This table gives the volume per atom and elastic constant C13 for 9 crystals that contain zirconium. The values come from calculations with MACE-MPA-0, done in MACE 0.3.16.

```
crystal     structure  volume per atom (Å³)  C13 (GPa)
ZrCrRu2        P4/mmm                15.506     154.33
Zr2WC3         I4/mmm                12.075     153.03
Zr3CrN4          R-3m                11.286     152.70
Zr2MnCoSe2        R3m                17.154     140.31
Zr6AlSiC4       P-6m2                15.567     100.63
ZrTiGe         I4/mmm                18.472      85.43
ZrAlCN            R3m                11.122      85.08
ZrHfPb2O6         R3m                14.993      78.02
SrCaZr2O6      P4/mmm                14.591      77.76
```

At the top of the range in volume per atom stands ZrTiGe, with 18.472 Å³. At the bottom stands ZrAlCN, with 11.122 Å³. The data give no clear trend between the volume per atom and the elastic constant C13. The 3 crystals that contain carbon have a mean volume per atom of 12.921 Å³. For the others, the mean is 15.334 Å³.